### Ionisation energy and band gap of films that contain copper

This table covers 12 films that contain copper. The columns give ionisation energy and band gap, calculated with HSE06 in VASP. The crystal structures were relaxed beforehand with r2SCAN, a different method.

<table>
<tr><th>crystal</th><th>crystal structure</th><th>film</th><th>ionisation energy (eV)</th><th>band gap (eV)</th></tr>
<tr><td>SrCuSb(11-20)</td><td>P6_3/mmc</td><td>6.7 Å</td><td>4.185</td><td>0.984</td></tr>
<tr><td>LaCuSeO(100)</td><td>P4/nmm</td><td>4.0 Å</td><td>4.557</td><td>2.082</td></tr>
<tr><td>LaCuO2(11-20)</td><td>R-3m</td><td>7.7 Å</td><td>4.744</td><td>3.441</td></tr>
<tr><td>CuBiSeO(100)</td><td>P4/nmm</td><td>7.8 Å</td><td>4.765</td><td>1.248</td></tr>
<tr><td>TlCuSe2(110)</td><td>I-42d</td><td>4.1 Å</td><td>5.391</td><td>0.923</td></tr>
<tr><td>CuAgS(010)</td><td>Cmcm</td><td>13.4 Å</td><td>5.495</td><td>1.259</td></tr>
<tr><td>Cu2O(111)</td><td>Pn-3m</td><td>12.2 Å</td><td>5.571</td><td>1.812</td></tr>
<tr><td>CuI(110)</td><td>zinc blende</td><td>10.5 Å</td><td>5.601</td><td>2.933</td></tr>
<tr><td>CuCl(110)</td><td>zinc blende</td><td>3.8 Å</td><td>5.834</td><td>3.099</td></tr>
<tr><td>Cu2SiSe3(010)</td><td>Cc</td><td>5.8 Å</td><td>5.886</td><td>0.458</td></tr>
<tr><td>CuBr(110)</td><td>zinc blende</td><td>10.1 Å</td><td>6.160</td><td>2.521</td></tr>
<tr><td>Rb2CuBr2Cl2(001)</td><td>Cmce</td><td>3.6 Å</td><td>6.836</td><td>2.689</td></tr>
</table>

The ionisation energy is highest for Rb2CuBr2Cl2(001) (6.836 eV) and lowest for SrCuSb(11-20) (4.185 eV). The ionisation energy varies without clear relation to the band gap. For the 4 crystals that contain oxygen, the ionisation energy averages 4.909 eV. For the remaining crystals it averages 5.673 eV.